Distance to the site's neighbours and change in volume per atom across point defects in crystals that contain antimony

This brief covers 11 point defects in crystals that contain antimony. For each, it gives distance to the site's neighbours and change in volume per atom. The values come from PBE+D3(BJ) calculations run in CP2K.

```
crystal,crystal structure,defect,mean distance to neighbours (Å),change in volume (%)
BiSbTe3,Cm,8.33% As,2.7861,-2.819
Ga2InSb3,I-4m2,"Al-doped, cell of 30 atoms",2.6709,-1.391
B2SbAs,P-4m2,25% Ge,2.1150,0.264
In3Sb2P,P3m1,"Cd-doped, cell of 24 atoms",2.7227,-0.735
Al2GaSb2As,P3m1,"Te-doped, cell of 24 atoms",2.7412,1.033
Ga4BiSb3,P-4m2,"Zn-doped, cell of 32 atoms",2.6817,-0.406
AlGaInSb3,Imm2,16.7% Ge,2.5685,-3.447
Sb2Te2Se,R-3m,14.3% I,3.2395,2.499
GaInSb2,P3m1,25% Se,2.6648,-1.735
Ga4SbAs3,P-43m,8.33% S,2.4951,0.361
Ga3Sb2As,Imm2,"Zn-doped, cell of 30 atoms",2.5575,-0.615
```

Knowing the change in volume per atom of a crystal here says little about its distance to the site's neighbours. A mean distance to the site's neighbours of 2.4772 Å holds for the 4 crystals that contain arsenic. The remaining ones average 2.7620 Å. No crystal here exceeds Sb2Te2Se with 14.3% I in distance to the site's neighbours, at 3.2395 Å. None falls below B2SbAs with 25% Ge, at 2.1150 Å.